This entry covers 9 crystals of space group R3m. Their Fermi velocity and lattice parameter a were calculated with PW91, using SIESTA. The mean atomic mass needs no calculation. The formula fixes it.

| crystal | mean atomic mass (u) | mean Fermi velocity (×10⁵ m/s) | a (Å) |
|---|---|---|---|
| TiNbCN | 41.7 | 6.106 | 3.095 |
| TiVCN | 31.2 | 4.190 | 2.981 |
| B2SbN | 39.3 | 4.083 | 3.278 |
| ZnPtAs2 | 102.6 | 5.390 | 4.131 |
| AlCuO2 | 30.6 | 1.339 | 3.152 |
| GaCuO2 | 41.3 | 1.689 | 3.300 |
| InBSb2 | 92.3 | 4.195 | 4.196 |
| Al2NiAg | 55.1 | 5.267 | 2.850 |
| HgPtAs2 | 136.4 | 5.968 | 4.226 |

The highest Fermi velocity here is 6.106 ×10⁵ m/s, for TiNbCN. The lowest is 1.339 ×10⁵ m/s, for AlCuO2. Where the Fermi velocity is higher, the mean atomic mass is mostly higher too. TiNbCN and ZnPtAs2 do not fit the tendency. The Fermi velocity is 6.106 ×10⁵ m/s for TiNbCN and 5.390 ×10⁵ m/s for ZnPtAs2. The mean atomic mass is 41.7 u for TiNbCN and 102.6 u for ZnPtAs2, so the mean atomic mass of TiNbCN is lower. TiVCN and InBSb2 match closely in Fermi velocity (4.190 ×10⁵ m/s, 4.195 ×10⁵ m/s). Their mean atomic mass values of 31.2 u and 92.3 u do not.